Below are the density and volume per atom of 10 crystals of space group Imm2. These were computed, not measured. We used PET-MAD-S 1.6+D3(BJ) as run in UPET 0.3.1. No calculation was needed for the mean atomic mass. The formula fixed it. These were calculated crystals. The calculations did not show that all can be made, and some exist only on paper.

| crystal | density (g/cm³) | volume per atom (Å³) | mean atomic mass (u) |
|---|---|---|---|
| Al3As2P | 3.326 | 21.780 | 43.6 |
| Cs3Rb2Ca2As3 | 3.900 | 37.239 | 87.5 |
| AlIn2SbP2 | 4.628 | 26.333 | 73.4 |
| AgNO2 | 4.923 | 12.975 | 38.5 |
| Ga5As3P2 | 4.930 | 21.400 | 63.5 |
| GaB2As3 | 5.454 | 16.040 | 52.7 |
| NbReMo2S8 | 5.571 | 18.069 | 60.6 |
| YScInN3 | 6.310 | 12.750 | 48.5 |
| YSc2In2N5 | 6.414 | 12.387 | 47.8 |
| WSeS | 8.425 | 19.374 | 98.3 |

Of all the crystals, Cs3Rb2Ca2As3 reached the largest volume per atom: 37.239 Å³. YSc2In2N5 had the smallest volume per atom: 12.387 Å³. We saw a tendency in the table. Where the density was higher, the volume per atom was mostly smaller. WSeS went against this. Its density was higher than that of AgNO2 (8.425 g/cm³ against 4.923 g/cm³). Yet its volume per atom was larger: 19.374 Å³ against 12.975 Å³. WSeS was denser than AgNO2. This held even though WSeS had the larger volume per atom. Its atoms weighed more on average: 98.3 u compared with 38.5 u. With density equal to mean atomic mass over volume per atom, that was enough. Among the crystals that contain nitrogen, 3 in all, the volume per atom averaged 12.704 Å³. The remaining crystals averaged 22.891 Å³.